Calculated outward shift of the neighbours, defect formation energy, maximum shift of a host atom and maximum atomic spin moment for point defects in crystals that contain cobalt

The following table gives the outward shift of the neighbours, defect formation energy, maximum shift of a host atom and maximum atomic spin moment for 14 point defects in crystals that contain cobalt. These values come from r2SCAN calculations carried out in VASP 6.6.1.

| crystal | crystal structure | defect | mean outward shift of neighbours (Å) | defect formation energy (eV) | max. shift of a host atom (Å) | max. spin moment of an atom (μB) |
|---|---|---|---|---|---|---|
| BaCoO3 | P6_3/mmc | Ba vacancy, cell of 29 atoms | 0.1 | 8.7 | 0.09 | 0.97 |
| Ta2CoO6 | P4_2/mnm | O vacancy (site 1 of 2), cell of 35 atoms | 0.1 | 6.1 | 0.28 | 2.56 |
| Cr2CoO4 | spinel | Cr vacancy, cell of 27 atoms | 0.2 | 5.4 | 0.22 | 2.83 |
| ZrCoBi | half-Heusler | Zr-on-Co antisite, cell of 24 atoms | 0.2 | 5.2 | 0.24 | 1.24 |
| CaCo2P2 | I4/mmm | Ca vacancy, cell of 24 atoms | 0.0 | 3.3 | 0.03 | 0.66 |
| CaCo2As2 | I4/mmm | As vacancy, cell of 24 atoms | -0.2 | 3.2 | 0.20 | 1.59 |
| Co3Si2 | P-6m2 | Si vacancy (8-fold site), cell of 29 atoms | 0.0 | 2.6 | 0.32 | 1.65 |
| Al2CoRh | P4/mmm | Al-on-Rh antisite, cell of 32 atoms | 0.0 | 2.4 | 0.07 | 0.80 |
| Co3Sn2S2 | R-3m | Sn vacancy (6-fold site), cell of 27 atoms | 0.1 | 2.1 | 0.16 | 0.13 |
| Co4SiGe | Pmc2_1 | Co-on-Si antisite, cell of 24 atoms | 0.0 | 1.4 | 0.06 | 2.07 |
| Al3CoCuIr | P4mm | Cu vacancy, cell of 23 atoms | 0.0 | 0.6 | 0.07 | 0.79 |
| AlCo | CsCl type | Co-on-Al antisite, cell of 32 atoms | 0.0 | 0.6 | 0.02 | 2.13 |
| CoNi3 | Cmmm | Ni-on-Co antisite, cell of 32 atoms | 0.0 | 0.0 | 0.01 | 1.95 |
| AlCoCu | P3m1 | Co-on-Al antisite, cell of 27 atoms | 0.0 | -0.1 | 0.07 | 1.62 |

The maximum atomic spin moment and the maximum shift of a host atom show no clear relation in this set. Separating the 3 crystals that contain oxygen from the rest gives a mean maximum atomic spin moment of 2.12 μB for this group and 1.33 μB for the remainder. Although their maximum atomic spin moment is almost equal, at 1.65 μB for the Si vacancy in Co3Si2 and 1.62 μB for the Co-on-Al antisite in AlCoCu, the two differ clearly in maximum shift of a host atom: 0.32 Å against 0.07 Å.

Defect energies are for neutral defects, with atoms exchanged with the pure elements.